Point defects in crystals that contain sulfur: maximum atomic spin moment, maximum gap near the Fermi level and substitution energy

The table lists the maximum atomic spin moment, maximum gap near the Fermi level and substitution energy of 10 point defects in crystals that contain sulfur, all calculated with PBEsol in VASP 6.6.1.

| crystal | crystal structure | defect | max. spin moment of an atom (μB) | max. gap near the Fermi level (eV) | substitution energy (eV) |
|---|---|---|---|---|---|
| Ag5PS4Cl2 | Amm2 | Br-doped, cell of 36 atoms | 0.19 | 0.47 | 0.7 |
| WSeS | – | N-doped, sheet, cell of 36 atoms | 0.18 | 1.34 | 1.6 |
| Ga2TeS2 | I4_1md | Cd-doped, cell of 30 atoms | 0.20 | 1.87 | 1.2 |
| LiAlS2 | R3m | Sn-doped, cell of 28 atoms | 0.22 | 1.07 | 2.1 |
| KLuS2 | C2/m | P-doped, −1.5% biaxial strain in the (10-10) plane, cell of 36 atoms | 0.23 | 1.57 | 3.4 |
| Pt3Se5S | – | N-doped, sheet, cell of 36 atoms | 0.49 | 0.76 | 3.1 |
| InBiS3 | – | Sn-doped, sheet, cell of 35 atoms | 0.22 | 0.96 | 0.7 |
| Mg3Se2S | Imm2 | Cu-doped, cell of 30 atoms | 0.33 | 2.02 | 3.1 |
| SnS2 | I-42d | Al-doped, cell of 30 atoms | 0.07 | 1.68 | -0.5 |
| BaAl2Se2S2 | Cccm | As-doped, cell of 28 atoms | 0.32 | 2.19 | 2.9 |

On the whole, the substitution energy is higher where the maximum atomic spin moment is larger. Sn-doped InBiS3 and N-doped WSeS do not fit the pattern. With 0.22 μB, Sn-doped InBiS3 has a larger maximum atomic spin moment than N-doped WSeS with 0.18 μB, yet the substitution energy of Sn-doped InBiS3 (0.7 eV) is lower than that of N-doped WSeS (1.6 eV). The defects are treated as neutral, and the pure elements serve as the reference for the atoms exchanged.